## Crystals of two elements: volume per atom, elastic constant C12 and Debye temperature

Below are PBEsol+D3(BJ) values of volume per atom, elastic constant C12 and Debye temperature for 6 crystals of two elements, obtained with Quantum ESPRESSO. The mean atomic mass requires no calculation beyond the formula.

```json
[
  {"crystal": "AgI", "structure": "rock salt", "volume per atom (Å³)": 25.5, "mean atomic mass (u)": 117.39, "C12 (GPa)": 36, "elastic Debye temperature (K)": 167.0},
  {"crystal": "AgBr", "structure": "rock salt", "volume per atom (Å³)": 21.9, "mean atomic mass (u)": 93.89, "C12 (GPa)": 42, "elastic Debye temperature (K)": 153.1},
  {"crystal": "InN", "structure": "zinc blende", "volume per atom (Å³)": 15.1, "mean atomic mass (u)": 64.41, "C12 (GPa)": 127, "elastic Debye temperature (K)": 364.5},
  {"crystal": "GaN", "structure": "zinc blende", "volume per atom (Å³)": 11.2, "mean atomic mass (u)": 41.87, "C12 (GPa)": 156, "elastic Debye temperature (K)": 611.8},
  {"crystal": "AlN", "structure": "zinc blende", "volume per atom (Å³)": 10.3, "mean atomic mass (u)": 20.49, "C12 (GPa)": 166, "elastic Debye temperature (K)": 915.1},
  {"crystal": "BN", "structure": "zinc blende", "volume per atom (Å³)": 5.8, "mean atomic mass (u)": 12.41, "C12 (GPa)": 187, "elastic Debye temperature (K)": 1915.9}
]
```

The elastic constant C12 ranges from 36 GPa for AgI to 187 GPa for BN. Ordering by volume per atom reverses the sequence obtained by elastic constant C12, without exception. Replacing one element by its heavier group neighbours lowers the elastic constant C12 each time: BN 187 GPa, AlN 166 GPa, GaN 156 GPa, InN 127 GPa.